Set: 7 crystals of space group P3m1. Quantities: elastic constant C11, Poisson's ratio and mean nearest-neighbour distance. Source: PET-OMat-S calculations in UPET.

\begin{tabular}{lrrr}
\hline
crystal & C11 (GPa) & Poisson's ratio & mean nearest-neighbour distance (Å) \\
\hline
AuPdSn2 & 86.0 & 0.413 & 2.79 \\
In2SbP & 72.6 & 0.301 & 2.66 \\
Ta2CoCuSn2 & 220.2 & 0.327 & 2.62 \\
Al3NiCuRu & 269.4 & 0.405 & 2.53 \\
In8P3N5 & 131.0 & 0.313 & 2.29 \\
Zr2VCN2 & 428.9 & 0.248 & 2.21 \\
TaW2CN2 & 627.6 & 0.267 & 2.19 \\
\hline
\end{tabular}

Of all entries, AuPdSn2 shows the largest mean nearest-neighbour distance, 2.79 Å. At the other end is TaW2CN2, with 2.19 Å. A higher elastic constant C11 usually goes with a smaller mean nearest-neighbour distance in this table. AuPdSn2 goes against this. Its elastic constant C11 is higher than that of In2SbP (86.0 GPa against 72.6 GPa). Yet its mean nearest-neighbour distance is larger (2.79 Å against 2.66 Å).